### Defect formation energy and maximum shift of a host atom across lithium interstitials

This table gives calculated defect formation energy and maximum shift of a host atom for 14 lithium interstitials. The calculations used PET-OMat-S and were run in UPET 0.3.1.

```
crystal     crystal structure                             defect  defect formation energy (eV)  max. shift of a host atom (Å)
TaMo2Si2C5               P3m1  Li interstitial, cell of 41 atoms                          −0.1                           0.65
TiPbBi2O6                  R3  Li interstitial, cell of 31 atoms                          −1.1                           0.64
Sr5CdO6                  Pmmm  Li interstitial, cell of 25 atoms                           0.8                           0.51
LiF                 rock salt  Li interstitial, cell of 55 atoms                           1.3                           0.34
Al2Ru                    Fddd  Li interstitial, cell of 25 atoms                           4.0                           0.33
ScGaO3                    R3c  Li interstitial, cell of 41 atoms                          −0.5                           0.31
FeAs2                    Pnnm  Li interstitial, cell of 25 atoms                           1.0                           0.29
ZrHfO4                 I4_1/a  Li interstitial, cell of 25 atoms                           1.3                           0.24
Ga2S3                      Cc  Li interstitial, cell of 31 atoms                          −1.8                           0.20
Si3GeO8                  Cmmm  Li interstitial, cell of 25 atoms                           1.4                           0.17
GaAl3N4                    Cm  Li interstitial, cell of 33 atoms                           1.7                           0.13
Si7Ge                    C2/m  Li interstitial, cell of 33 atoms                           0.2                           0.09
AlP               zinc blende  Li interstitial, cell of 55 atoms                          −0.4                           0.07
AlAs              zinc blende  Li interstitial, cell of 33 atoms                          −0.3                           0.05
```

In this set, the defect formation energy and the maximum shift of a host atom seem to vary independently of each other. By maximum shift of a host atom, the Li interstitial in TaMo2Si2C5 comes out on top with 0.65 Å and the Li interstitial in AlAs at the bottom with 0.05 Å. Crystals that contain aluminium (4 of them) average 0.15 Å in maximum shift of a host atom, against 0.34 Å for the remainder. These energies are for neutral defects, taking the pure elements as the source and sink of atoms.